I calculated the density of states near the Fermi level, substitution energy, distance to the site's neighbours and change in volume per atom for 8 point defects in crystals that contain platinum with PBEsol, using VASP 6.6.1, and put the results in the table below.

| crystal | crystal structure | defect | DOS within 0.4 eV of the Fermi level (states/eV per atom) | substitution energy (eV) | mean distance to neighbours (Å) | change in volume (%) |
|---|---|---|---|---|---|---|
| GaInPt | half-Heusler | Ni-doped, cell of 24 atoms | 0.4 | 0.84 | 2.56 | -1.7 |
| Ti3Pt | Pm-3n | Hf-doped, cell of 32 atoms | 1.1 | 0.24 | 2.93 | 1.0 |
| Al2PtRu | Heusler | Au-doped, cell of 32 atoms | 0.4 | 1.96 | 2.64 | 0.7 |
| ZnAlPt6 | P4/mmm | Ga-doped, cell of 32 atoms | 0.7 | 1.07 | 2.74 | 0.2 |
| PtRuO4 | Cmmm | N-doped, cell of 24 atoms | 0.5 | 2.04 | 1.91 | 0.1 |
| Al4CuPt3 | R3 | Ge-doped, cell of 32 atoms | 0.2 | 1.65 | 2.61 | 0.4 |
| InPt5P | P4/mmm | Cd-doped, cell of 28 atoms | 0.3 | 0.58 | 2.84 | -0.1 |
| Ti3PtSi4 | Pm | Zr-doped, cell of 32 atoms | 0.6 | 0.00 | 2.66 | 1.4 |

The highest substitution energy here belongs to N-doped PtRuO4, at 2.04 eV. The lowest substitution energy belongs to Zr-doped Ti3PtSi4, at 0.00 eV. The distance to the site's neighbours and the substitution energy tend to move in opposite directions here. Where the distance to the site's neighbours is larger, the substitution energy is usually lower. Au-doped Al2PtRu and Ni-doped GaInPt go against it. The distance to the site's neighbours of Au-doped Al2PtRu is larger than that of Ni-doped GaInPt (2.64 Å and 2.56 Å), but the substitution energy of Au-doped Al2PtRu is higher: 1.96 eV compared with 0.84 eV. The 3 crystals that contain aluminium have a mean substitution energy of 1.56 eV. The rest come to 0.74 eV. Au-doped Al2PtRu and Zr-doped Ti3PtSi4 have nearly the same distance to the site's neighbours (2.64 Å and 2.66 Å), but clearly different values of substitution energy: 1.96 eV and 0.00 eV. Defect energies are for neutral defects, with atoms exchanged with the pure elements.